Minimum direct gap, mean nearest-neighbour distance and electron affinity of films that contain boron

VASP calculations with HSE06 supplied the minimum direct gap, mean nearest-neighbour distance and electron affinity of the 6 films that contain boron tabulated below.

\begin{tabular}{lrrrrr}
\hline
crystal & crystal structure & film & minimum direct gap (eV) & mean nearest-neighbour distance (Å) & electron affinity (eV) \\
\hline
ScBN2(11-20) & P3m1 & 9.1 Å & 1.8 & 1.60 & 1.21 \\
AlBN2(11-20) & R3m & 5.7 Å & 4.1 & 1.54 & 2.13 \\
GaBN2(11-20) & P3m1 & 7.2 Å & 3.3 & 1.60 & 2.55 \\
Mg3BN3(110) & P4/mmm & 8.7 Å & 2.0 & 1.74 & 2.77 \\
AlBPN(11-20) & P3m1 & 4.7 Å & 2.4 & 1.68 & 3.62 \\
Al2BAs3(010) & Imm2 & 22.8 Å & 1.5 & 2.22 & 3.75 \\
\hline
\end{tabular}

In most cases, a crystal whose mean nearest-neighbour distance is larger also has a larger electron affinity. Against the trend, ScBN2(11-20) combines a larger mean nearest-neighbour distance than AlBN2(11-20) (1.60 Å versus 1.54 Å) with a smaller electron affinity (1.21 eV versus 2.13 eV). Split by whether they contain aluminium, the crystals give mean electron affinities of 3.17 eV for the 3 that do and 2.18 eV for the others.